## Calculated longitudinal speed of sound, density and shear modulus of crystals that contain tin

For 10 crystals that contain tin we ran LDA calculations in CP2K 2026.2. The table shows the resulting longitudinal speed of sound, density and shear modulus.

| crystal | structure | longitudinal speed of sound (km/s) | density (g/cm³) | shear modulus (GPa) |
|---|---|---|---|---|
| Si6SnC | Pm | 7.6 | 3.4 | 68 |
| Si3Ge2Sn | P3m1 | 5.9 | 4.3 | 54 |
| Si3GeSn2 | Imm2 | 5.3 | 4.6 | 44 |
| Si4GeSn3 | Cm | 5.0 | 4.6 | 38 |
| Ge3Sn | P-4m2 | 4.6 | 5.7 | 43 |
| CdSnAs2 | P-4m2 | 3.9 | 5.8 | 24 |
| GeSn5C6 | P31m | 6.6 | 7.0 | 115 |
| SnPb2TeS2 | C2/m | 3.6 | 7.6 | 32 |
| LaSn2Pb | P4/mmm | 3.4 | 9.0 | 29 |
| LaSnPb2 | P4/mmm | 3.1 | 10.1 | 27 |

On the whole, a higher longitudinal speed of sound goes with a lower density in this table. Expect some exceptions. Compare GeSn5C6 with Si4GeSn3: GeSn5C6 has a higher longitudinal speed of sound (6.6 km/s versus 5.0 km/s), and still its density of 7.0 g/cm³ is higher than the 4.6 g/cm³ of Si4GeSn3.

The highest density in the table belongs to LaSnPb2 (10.1 g/cm³). The lowest density belongs to Si6SnC (3.4 g/cm³). The 3 crystals that contain lead have a mean density of 8.9 g/cm³. For the others the mean is 5.1 g/cm³.